## Change in volume per atom and distance to the site's neighbours across point defects in crystals that contain silicon

Calculated values of change in volume per atom and distance to the site's neighbours for 11 point defects in crystals that contain silicon follow. All runs used PET-OMat-S in UPET 0.3.1.

| crystal | crystal structure | defect | change in volume (%) | mean distance to neighbours (Å) |
|---|---|---|---|---|
| SiGe | Amm2 | B-doped, −1.2% biaxial strain in the (100) plane, cell of 32 atoms | -1.3 | 2.14 |
| Si7Sn | P3m1 | Al-doped, cell of 32 atoms | -1.3 | 2.42 |
| NiSi | Pnma | 6.25% Ga, −0.5% biaxial strain in the (001) plane | 0.6 | 2.48 |
| Si2GeSn | Pmm2 | V-doped, −2.4% biaxial strain in the (001) plane, cell of 32 atoms | 0.8 | 2.54 |
| Ti2Pt2SiGe | P-4m2 | Ir-doped, cell of 24 atoms | 0.0 | 2.54 |
| Si5Sn | P-3m1 | Al-doped, cell of 36 atoms | 0.4 | 2.55 |
| Ti2SiGe | P-6m2 | 25% As | -0.1 | 2.61 |
| Ir4Si3Ge | Pmc2_1 | 8.33% As | 0.8 | 2.63 |
| TiPt3Si4 | Pm | Ge-doped, cell of 32 atoms | 0.7 | 2.68 |
| W2Mo3Si3 | Ibam | 16.7% Bi | 6.7 | 2.74 |
| TaSi2 | P6_422 | Zr-doped, cell of 27 atoms | 1.4 | 2.76 |

Crystals with a larger change in volume per atom mostly have a larger distance to the site's neighbours. One exception: NiSi with 6.25% Ga has a larger change in volume per atom than Ti2SiGe with 25% As (0.6 % against -0.1 %), while its distance to the site's neighbours is smaller (2.48 Å against 2.61 Å). Zr-doped TaSi2 has the largest distance to the site's neighbours in the table (2.76 Å), and B-doped SiGe has the smallest (2.14 Å).